# Data set of crystals of space group P3m1: effective electron mass and minimum direct gap

For 7 crystals of space group P3m1 we calculated the effective electron mass and minimum direct gap with PBE+D3, using SIESTA 5.4.2, and collected the results in the table below. The crystal structures were relaxed beforehand with a different method, PBEsol.

| crystal | electron mass (mₑ) | minimum direct gap (eV) |
|---|---|---|
| MgZnO2 | 0.268 | 1.77 |
| Ga3AsP2 | 0.108 | 1.34 |
| MgHg2PbS4 | 0.165 | 0.79 |
| Zn4TeSeS2 | 0.141 | 0.68 |
| MgZn2CdO4 | 0.182 | 0.64 |
| MgZnHg2S4 | 0.103 | 0.47 |
| GaAlSb2 | 0.046 | 0.43 |

- MgZnO2 has the largest minimum direct gap in the table, at 1.77 eV. The smallest minimum direct gap belongs to GaAlSb2, at 0.43 eV.
- As a rule, the effective electron mass is larger where the minimum direct gap is larger. This is a tendency, not a strict law.
- Compare Ga3AsP2 with MgZn2CdO4. Although Ga3AsP2 has the larger minimum direct gap (1.34 eV, against 0.64 eV), its effective electron mass of 0.108 mₑ is smaller than the 0.182 mₑ of MgZn2CdO4.